Below are the density of states near the Fermi level and surface energy for 10 films that contain sulfur, calculated with PBEsol as implemented in the unnamed code.

```
crystal	crystal structure	film	DOS within 0.2 eV of the Fermi level (states/eV per atom)	surface energy (J/m²)
PaSO(110)	half-Heusler	6.3 Å	2.52	0.4
Sc6As2S(010)	C2/m	3.7 Å	1.38	1.4
CoS(10-10)	NiAs type	11.4 Å	0.81	0.7
Ti2SeS(11-20)	P-6m2	6.6 Å	0.77	1.2
TiCr2S4(001)	C2/m	10.6 Å	0.70	0.4
LiNiSO(11-20)	P3m1	4.5 Å	0.67	0.9
Nb3S4(0001)	P6_3/m	8.4 Å	0.65	1.3
NbS(10-10)	NiAs type	11.3 Å	0.64	1.1
TaNb3S8(100)	Cmmm	12.7 Å	0.55	0.5
Cd4TeS3(11-20)	R-3m	5.8 Å	0.42	0.7
```

There is no obvious connection between the surface energy and the density of states near the Fermi level across these crystals.